Listed below are 11 crystals that contain mercury together with their formation energies, as calculated with PBEsol using Quantum ESPRESSO. Unlike the other columns, the mean atomic mass is obtained from the formula rather than from the calculations.

| crystal | formation energy (eV/atom) | mean atomic mass (u) |
|---|---|---|
| MgZnHg3Te5 (Imm2) | -0.2987 | 133 |
| KNaHgTe2 (P-4m2) | -0.4171 | 104 |
| Cd5HgTeSe5 (P3m1) | -0.4512 | 107 |
| ZrHgSeO2 (P4/mmm) | -1.6728 | 81 |
| HgPb5Se2S4 (P-6m2) | -0.3583 | 127 |
| Mg2Hg2SeS3 (P3m1) | -0.7722 | 78 |
| Cd5HgS6 (P-3m1) | -0.4556 | 80 |
| Mg2Hg6Te6SeS (R3m) | -0.3107 | 133 |
| ZnCdHgSe3 (P3m1) | -0.4447 | 103 |
| BaHg2Si2S7 (Pc) | -0.7288 | 68 |
| Cd3HgTe3Se (R3m) | -0.3304 | 125 |

For most pairs of crystals, the one with the higher formation energy also has the higher mean atomic mass. The comparison of BaHg2Si2S7 with ZrHgSeO2 departs from the trend: the formation energy is -0.7288 eV/atom for BaHg2Si2S7 and -1.6728 eV/atom for ZrHgSeO2, but the mean atomic mass is 68 u and 81 u, so BaHg2Si2S7 has the lower value. The highest formation energy in the table belongs to MgZnHg3Te5 (-0.2987 eV/atom), the lowest to ZrHgSeO2 (-1.6728 eV/atom).